I ran 16 crystals of three elements through w2dynamics at the PBEsol+DMFT level. The table gives their maximum instantaneous d-shell moment and maximum lasting d-shell moment. The structures were relaxed first, with r2SCAN. These calculations used them as they were. The DMFT results are for the paramagnetic state at 600 K. The mean atomic mass column comes straight from the formula, not from the calculations.

| crystal | structure | max. instantaneous moment of a d shell (μB) | max. lasting moment of a d shell (μB) | mean atomic mass (u) |
|---|---|---|---|---|
| Hf3VN4 | Pmmm | 2.5 | 2.07 | 80 |
| VInO4 | P2/c | 1.5 | 0.00 | 38 |
| BiFeO3 | R3c | 4.7 | 4.68 | 63 |
| NbAlCo2 | Heusler | 1.7 | 0.57 | 59 |
| AlFeCo2 | Heusler | 2.8 | 2.55 | 50 |
| Sr2CuO3 | Immm | 0.8 | 0.14 | 48 |
| BaRu2As2 | I4/mmm | 1.5 | 0.00 | 98 |
| TaRuGe | P-6m2 | 1.5 | 0.04 | 118 |
| TaRuBi | half-Heusler | 1.4 | 0.00 | 164 |
| Al2CoCu | Cmme | 1.3 | 0.04 | 44 |
| RhIrMo6 | Pm-3 | 1.8 | 0.15 | 109 |
| ScPdP | half-Heusler | 0.8 | 0.00 | 61 |
| Mg3FeO4 | Pm-3m | 3.9 | 3.83 | 24 |
| TaRuSb | half-Heusler | 1.4 | 0.00 | 135 |
| Ti2CuSb3 | P-4m2 | 1.7 | 0.24 | 87 |
| Sr3Ni2O5 | Immm | 1.9 | 1.79 | 46 |

There is a rough trend. A larger maximum instantaneous d-shell moment mostly comes with a larger maximum lasting d-shell moment. Sr2CuO3 and VInO4 are a counterexample. With 1.5 μB against 0.8 μB, VInO4 has the larger maximum instantaneous d-shell moment. But its maximum lasting d-shell moment is smaller: 0.00 μB, against 0.14 μB for Sr2CuO3. I split the table. The 3 crystals that contain iron average 3.69 μB in maximum lasting d-shell moment. The remaining ones average 0.39 μB.